### Crystals that contain hydrogen, with minimum direct gaps

This table holds calculated minimum direct gaps for 8 crystals that contain hydrogen. The method is PW91, and the program is VASP. Before these calculations, the structures had been relaxed with PBEsol. The mean atomic mass is not a calculated result. It follows from the formula.

```
crystal                 minimum direct gap (eV)  mean atomic mass (u)
ZnHF (half-Heusler)                        2.11                  28.5
CdHF (half-Heusler)                        2.35                  44.1
CdPtH6 (R-3)                               2.45                  39.2
PbHF (half-Heusler)                        2.98                  75.7
LiHS (Ama2)                                3.39                  13.3
NaZnSiHO4 (P2_12_12_1)                     3.60                  22.7
BaHF (half-Heusler)                        3.89                  52.4
SrHF (half-Heusler)                        4.75                  35.9
```

In this table the minimum direct gap and the mean atomic mass show no clear relation. The minimum direct gap ranges from 2.11 eV for ZnHF up to 4.75 eV for SrHF.